## Calculated density and minimum direct gap for crystals that contain nitrogen

For 15 crystals that contain nitrogen, the density and minimum direct gap were calculated with r2SCAN+D3(BJ)-ATM in the unnamed code, and the results are collected below. The mean atomic mass in the table is not a result of the calculations but follows directly from the formula.

```
crystal     structure  mean atomic mass (u)  density (g/cm³)  minimum direct gap (eV)
YScGa6N8         C2/m                  41.5            6.611                      0.4
YSc2N3           Cmcm                  36.8            4.909                      0.5
Cu3N        ReO3 type                  51.2            6.320                      0.8
Sc7InN8          C2/m                  33.8            4.909                      0.8
YSc4N5           I4/m                  33.9            4.696                      1.0
H3C8NOF2       P2_1/c                  11.1            1.830                      1.1
ScN         rock salt                  29.5            4.336                      1.3
HC4BrN            P-1                  20.4            2.485                      1.7
Sc3InN4          Pmm2                  38.2            4.660                      1.9
Sc3AlN4          R-3m                  27.2            4.299                      1.9
Al2Ga2InN5       Imm2                  37.8            5.390                      2.0
Zr3N4           I-43d                  47.1            4.973                      2.0
Ge3N4           I-43d                  39.1            5.808                      2.5
NaGe2N3        Cmc2_1                  35.0            4.814                      3.3
MgGeN2         Pna2_1                  31.2            4.453                      3.4
```

For these crystals, there is no evident connection between the minimum direct gap and the density. Among the crystals, 3 contain germanium. Their minimum direct gap averages 3.1 eV, while that of the others averages 1.3 eV.